### Single layers: calculated energy above the bulk and band gap

The energy above the bulk and band gap given below for 8 single layers come from calculations with PBE+D3(BJ) in GPAW 26.7.0.

| crystal | energy above the bulk (J/m²) | band gap (eV) |
|---|---|---|
| Ni2TeS | 0.84 | 0.00 |
| ZnSn7O8 | 0.50 | 2.67 |
| HfTaSn2S8 | 0.36 | 0.00 |
| Pt2TeSeS2 | 0.77 | 0.34 |
| VBiSe2S2 | 0.48 | 0.00 |
| Sb6Te6Se2S | 0.46 | 0.87 |
| PtPBr | 0.39 | 1.42 |
| NbSn3S8 | 0.35 | 0.00 |

Across this set, knowing the energy above the bulk of a crystal says little about its band gap.